Films that contain carbon, density of states near the Fermi level, surface energy, mean nearest-neighbour distance and work function

I ran PBEsol calculations in VASP on 16 films that contain carbon to get their density of states near the Fermi level, surface energy, mean nearest-neighbour distance and work function. The table gives the results.

| crystal | crystal structure | film | DOS within 0.2 eV of the Fermi level (states/eV per atom) | surface energy (J/m²) | mean nearest-neighbour distance (Å) | work function (eV) |
|---|---|---|---|---|---|---|
| YNi2B2C(100) | I4/mmm | 7.0 Å | 0.487 | 2.44 | 1.82 | 4.2 |
| VSiC2(11-20) | R3m | 7.7 Å | 0.402 | 2.32 | 1.85 | 4.5 |
| Co2C(110) | Pnnm | 12.2 Å | 1.189 | 2.63 | 1.86 | 4.5 |
| NbVC2(11-20) | P-6m2 | 7.6 Å | 0.737 | 3.25 | 1.95 | 3.9 |
| TiTaCN(11-20) | R3m | 6.1 Å | 0.413 | 3.27 | 2.05 | 3.9 |
| Ti4CN3(11-20) | R-3m | 4.5 Å | 0.430 | 3.36 | 2.05 | 3.6 |
| Ta3CN2(010) | Amm2 | 13.7 Å | 0.373 | 3.48 | 2.06 | 4.5 |
| TiNbCN(11-20) | R3m | 4.6 Å | 0.462 | 3.26 | 2.08 | 3.9 |
| Ti2NbCN2(001) | Immm | 9.1 Å | 0.470 | 2.68 | 2.08 | 3.2 |
| TaVC2(110) | P4/mmm | 6.5 Å | 0.643 | 1.65 | 2.08 | 3.8 |
| Nb3MoCN2(100) | I4mm | 8.7 Å | 0.618 | 1.66 | 2.10 | 3.5 |
| HfTiCN(110) | P4/mmm | 4.4 Å | 0.325 | 1.86 | 2.12 | 2.9 |
| TaNb2CN2(001) | Immm | 4.7 Å | 0.481 | 2.09 | 2.13 | 3.7 |
| HfTaC2(110) | P4/mmm | 4.5 Å | 0.288 | 2.06 | 2.19 | 3.2 |
| ZrHf3CN(010) | Amm2 | 11.3 Å | 0.725 | 2.30 | 2.22 | 3.5 |
| Zr4CN(010) | Cmmm | 7.7 Å | 0.847 | 2.10 | 2.23 | 3.3 |

The highest density of states near the Fermi level here belongs to Co2C(110), at 1.189 states/eV per atom. At the other end is HfTaC2(110), with 0.288 states/eV per atom. In this set the surface energy does not follow the density of states near the Fermi level in any clear way. The density of states near the Fermi level hardly differs between NbVC2(11-20) (0.737 states/eV per atom) and ZrHf3CN(010) (0.725 states/eV per atom), while the surface energy does, 3.25 J/m² against 2.30 J/m².